Crystals that contain manganese and their calculated net spin moments per atom

The net spin moments per atom of the 11 crystals that contain manganese in the following table are calculated values, obtained with PBEsol as implemented in SIESTA. The column of mean atomic masses is taken from the formulas and does not come from the calculations.

| crystal | mean atomic mass (u) | net moment per atom (μB) |
|---|---|---|
| VMnCr4O8 (F-43m) | 31.56 | 1.38 |
| Mn2CdCuSb2 (R3m) | 88.23 | 1.30 |
| Mn2CdNiSb2 (R3m) | 87.42 | 1.25 |
| MnFe2Ni5Pt4 (P4mm) | 103.37 | 1.18 |
| MnGaPd2 (Heusler) | 84.38 | 1.03 |
| Mn4AgO8 (R-3m) | 35.05 | 0.85 |
| MnCoSn2 (Imm2) | 87.82 | 0.66 |
| Mn3SnC (Pm-3m) | 59.11 | 0.63 |
| YMn2GeC (Cmcm) | 56.68 | 0.53 |
| MnO (R-3m) | 35.47 | 0.00 |
| MnPdSb (I-4m2) | 94.37 | 0.00 |

Across these entries, the net spin moment per atom does not follow the mean atomic mass in any recognizable way. Mn2CdCuSb2 and MnCoSn2 have nearly the same mean atomic mass, 88.23 u and 87.82 u, but clearly different values of the net spin moment per atom, 1.30 μB and 0.66 μB.